### Results for crystals that contain germanium: mean nearest-neighbour distance and effective hole mass

Listed below are 6 crystals that contain germanium with their mean nearest-neighbour distance and effective hole mass. All values were calculated with PBE, using Quantum ESPRESSO.

| crystal | structure | mean nearest-neighbour distance (Å) | hole mass (mₑ) |
|---|---|---|---|
| SiGeO4 | C222_1 | 1.656 | 2.7 |
| Li2ZnGe2O6 | P2 | 1.814 | 4.0 |
| MgGeO2 | P2_1/m | 1.940 | 1.1 |
| HfGeO4 | Cmmm | 1.959 | 1.7 |
| GeSnN2 | R3m | 1.969 | 1.0 |
| HfNiGe | half-Heusler | 2.542 | 0.5 |

Li2ZnGe2O6 has the largest effective hole mass in the table, at 4.0 mₑ, and HfNiGe the smallest, at 0.5 mₑ. Crystals with a larger mean nearest-neighbour distance mostly have a smaller effective hole mass. Li2ZnGe2O6 and SiGeO4 are an exception. The mean nearest-neighbour distance of Li2ZnGe2O6, 1.814 Å, exceeds that of SiGeO4, 1.656 Å, yet the effective hole mass of Li2ZnGe2O6 is larger: 4.0 mₑ against 2.7 mₑ.